Calculated outward shift of the neighbours and maximum shift of a host atom of arsenic vacancies in crystals that contain arsenic

For 9 arsenic vacancies in crystals that contain arsenic, the outward shift of the neighbours and maximum shift of a host atom were calculated with PBEsol using the unnamed code, and the results are collected in the following table.

| crystal | crystal structure | defect | mean outward shift of neighbours (Å) | max. shift of a host atom (Å) |
|---|---|---|---|---|
| ZrAs | P6_3/mmc | As vacancy (site 2 of 2), cell of 31 atoms | 0.074 | 0.087 |
| HfMoAs2 | Imm2 | As vacancy (next to 4 Hf and 2 Mo), cell of 35 atoms | -0.033 | 0.074 |
| ScAsSe | I4/mmm | As vacancy, cell of 29 atoms | -0.105 | 0.150 |
| GaIn3As4 | Amm2 | As vacancy (next to 1 Ga and 3 In), cell of 31 atoms | -0.174 | 0.798 |
| AlGa3In2As6 | Cm | As vacancy (site 6 of 6), cell of 35 atoms | -0.179 | 0.469 |
| In3Sb2As | Imm2 | As vacancy, +2.25% biaxial strain in the (001) plane, cell of 29 atoms | -0.192 | 0.494 |
| Al2Ga4As5N | Pm | As vacancy (site 2 of 5), cell of 23 atoms | -0.203 | 0.567 |
| AlIn2As3 | P3m1 | As vacancy (next to 1 Al and 3 In), cell of 23 atoms | -0.230 | 0.343 |
| Ga8In2Sb5As5 | Cm | As vacancy (site 5 of 5), cell of 39 atoms | -0.284 | 0.904 |

The values of outward shift of the neighbours span the interval between the As vacancy in Ga8In2Sb5As5, at -0.284 Å, and the As vacancy in ZrAs, at 0.074 Å. In general, the maximum shift of a host atom is smaller where the outward shift of the neighbours is larger, with some exceptions. The comparison of the As vacancy in GaIn3As4 with the As vacancy in AlIn2As3 runs against this pattern. Although the As vacancy in GaIn3As4 has a larger outward shift of the neighbours (-0.174 Å versus -0.230 Å), its maximum shift of a host atom of 0.798 Å is larger than that of the As vacancy in AlIn2As3 (0.343 Å).